Using CP2K 2026.2 at the PBE+D3(BJ) level, I obtained the elastic constant C33, elastic constant C44 and lattice parameter a for 8 crystals of space group R3m that contain arsenic, as tabulated below.

| crystal | C33 (GPa) | C44 (GPa) | a (Å) |
|---|---|---|---|
| Ga2In2Bi3As | 77.9 | 18 | 4.538 |
| Cd2AsCl | 32.7 | 5 | 4.472 |
| Ga2In2Sb3As | 86.0 | 22 | 4.419 |
| Al2SbAs | 122.8 | 31 | 4.187 |
| GaInAsP | 133.2 | 31 | 4.090 |
| InBSbAs | 167.3 | 33 | 3.995 |
| GaBSbAs | 179.4 | 47 | 3.860 |
| AlBSbAs | 190.9 | 46 | 3.834 |

Of all entries, Ga2In2Bi3As has the largest lattice parameter a (4.538 Å) and AlBSbAs the smallest (3.834 Å). As a rule, though not without exceptions, the crystals with a higher elastic constant C33 are those whose lattice parameter a is smaller. An exception is found for Ga2In2Bi3As and Cd2AsCl: the elastic constant C33 of Ga2In2Bi3As is higher (77.9 GPa against 32.7 GPa), yet its lattice parameter a is larger (4.538 Å against 4.472 Å). The 3 crystals that contain boron have a mean lattice parameter a of 3.896 Å, against 4.341 Å for the rest. Down the group, the lattice parameter a grows at each step: AlBSbAs 3.834 Å, GaBSbAs 3.860 Å, InBSbAs 3.995 Å.